For 12 crystals that contain platinum I ran PET-OMat-S calculations in UPET. The table shows the resulting shear modulus, elastic constant C44 and transverse speed of sound.

| crystal | shear modulus (GPa) | C44 (GPa) | transverse speed of sound (km/s) |
|---|---|---|---|
| PtRu3 (Cu3Au type) | 180.10 | 221.0 | 3.512 |
| Mn2Co5Pt (P4/mmm) | 118.70 | 159.0 | 3.298 |
| Al4CoPtRu2 (P4/mmm) | 95.41 | 104.1 | 3.298 |
| FeNiPt (P3m1) | 84.04 | 68.5 | 2.530 |
| MnCoPd3Pt3 (P-4m2) | 66.19 | 93.3 | 2.153 |
| Ti4NiPt3Ge4 (R3m) | 60.30 | 55.0 | 2.584 |
| Pt4SiGe (P4/mmm) | 56.26 | 48.8 | 1.947 |
| CaPtB2O6 (R-3) | 47.81 | 39.8 | 2.992 |
| Ag2PtIr (P4/mmm) | 41.05 | 46.4 | 1.634 |
| NiPtGe (P3m1) | 35.95 | 33.1 | 1.702 |
| YCdPt (I4mm) | 29.75 | 24.7 | 1.707 |
| Al4CdPt (R-3m) | 26.08 | 28.7 | 2.090 |

As a rough trend, the entries with a higher transverse speed of sound also have a higher shear modulus. I'd point to CaPtB2O6 and MnCoPd3Pt3 as one exception. The transverse speed of sound is 2.992 km/s for CaPtB2O6 and 2.153 km/s for MnCoPd3Pt3, while the shear modulus is 47.81 GPa for CaPtB2O6 and 66.19 GPa for MnCoPd3Pt3, so the shear modulus of CaPtB2O6 is lower despite its higher transverse speed of sound. A further case is Al4CdPt against Ag2PtIr. Although Al4CdPt has the higher transverse speed of sound (2.090 km/s vs. 1.634 km/s), the shear modulus of Al4CdPt is lower than that of Ag2PtIr, 26.08 GPa vs. 41.05 GPa.

Calculations of this kind don't tell you whether all of these crystals can actually be made, and some of them exist only on paper.